## Density and Young's modulus across crystals that contain ruthenium

This table holds density and Young's modulus for 12 crystals that contain ruthenium. The values come from PET-OMat-S calculations in UPET.

```
crystal	structure	density (g/cm³)	Young's modulus (GPa)
RuMoSi3Ge	P4mm	7.035	157
CoRuMo4	R-3m	9.160	44
Ir3RuSi8	Cmmm	8.002	129
HfVRu2O8	P-4m2	6.157	116
RhRu3	Cu3Au type	12.183	449
ThRu3Si2	P6/mmm	9.880	262
Ir2RuWO8	P2/m	9.877	257
FeRuTe2Se2	P2/m	7.860	157
Hf2CoRu3Si4	C222	9.184	207
CoNiIrRuSi8	Pmm2	6.168	87
CoIr2Ru3	C2/m	15.253	452
NiIr2RuSi8	Cmmm	7.091	121
```

The density ranges from 6.157 g/cm³ for HfVRu2O8 to 15.253 g/cm³ for CoIr2Ru3. As a rule, a higher density goes with a higher Young's modulus in this table. Compare CoRuMo4 and RuMoSi3Ge: the density is 9.160 g/cm³ against 7.035 g/cm³, the Young's modulus 44 GPa against 157 GPa, so CoRuMo4 combines a higher density with a Young's modulus that is lower.